We calculated the Young's modulus, elastic constant C13 and maximum zone-centre phonon frequency without LO shift of 9 crystals of space group R3m that contain nitrogen with PET-MAD-S 1.6, using UPET, and collected the results in the table. You can get the mean atomic mass from the formula alone, without any calculation of the crystal.

```
crystal     mean atomic mass (u)  Young's modulus (GPa)  C13 (GPa)  max. phonon at Γ, no LO shift (cm⁻¹)
AlIn4Sb3N2                 87.96                  56.59         43                                522.54
GaIn4As3N2                 78.18                  87.65         46                                578.93
Ga4SbAs4N                  71.43                  81.83         33                                488.09
Y2ScInN4                   49.20                 257.93         81                                613.47
TiNb4C2N3                  48.55                 283.24        202                                609.44
Al4AsP2N                   32.35                 118.40         47                                704.55
GaB4As2N3                  30.48                 118.50         88                               1127.64
Sc2AlGaN4                  30.33                 360.65         91                                750.54
Al4P3N                     26.86                 131.06         49                                705.84
```

Compare the elastic constant C13 and Young's modulus columns: a higher elastic constant C13 tends to go with a higher Young's modulus. An exception is AlIn4Sb3N2: its elastic constant C13 is higher than that of Ga4SbAs4N (43 GPa against 33 GPa), yet its Young's modulus is lower (56.59 GPa against 81.83 GPa). TiNb4C2N3 has the highest elastic constant C13, 202 GPa, and Ga4SbAs4N the lowest, 33 GPa.